Table of shear modulus and elastic constant C44 for crystals that contain phosphorus

For 17 crystals that contain phosphorus we computed the shear modulus and elastic constant C44 at the PET-OMat-S level in UPET. The results are given in the following table.

```
crystal             shear modulus (GPa)  C44 (GPa)
ZnRhP2 (R3m)                        5.2       1.65
CuPdP (P-62m)                      14.8       6.44
YInP2 (R-3m)                       30.5      20.54
Li2AgP (P6_3/mmc)                  31.4      22.00
Ba2Pd4Sb3P (P4mm)                  21.7      23.51
In5AsP4 (R3m)                      29.9      26.17
Ca2AgAuP2 (P-6m2)                  33.4      27.68
GaIn5P6 (P31m)                     33.9      28.95
AlInP2 (R3m)                       36.3      32.22
AlGaIn2P4 (P3m1)                   37.1      32.41
Ca3Ag3As2P (P-6)                   37.5      39.51
Al4SbAsP2 (I-4)                    38.6      50.71
Mn3Ni3AsP2 (P-62m)                 56.9      64.53
Al4As2PN (P-42m)                   49.8      64.90
Ta2NbP3 (P-6)                      36.5      70.02
NbCrW2AsP (P4mm)                  111.8      91.19
B4PN3 (P-43m)                     249.7     283.65
```

For the elastic constant C44, the range runs from 1.65 GPa for ZnRhP2 up to 283.65 GPa for B4PN3. On the whole, the elastic constant C44 goes up with the shear modulus: where the shear modulus is higher, the elastic constant C44 is mostly higher too. For Al4SbAsP2 against Ta2NbP3 it works the other way: the higher shear modulus belongs to Al4SbAsP2 (38.6 GPa against 36.5 GPa), but the elastic constant C44 of Al4SbAsP2 is lower (50.71 GPa against 70.02 GPa).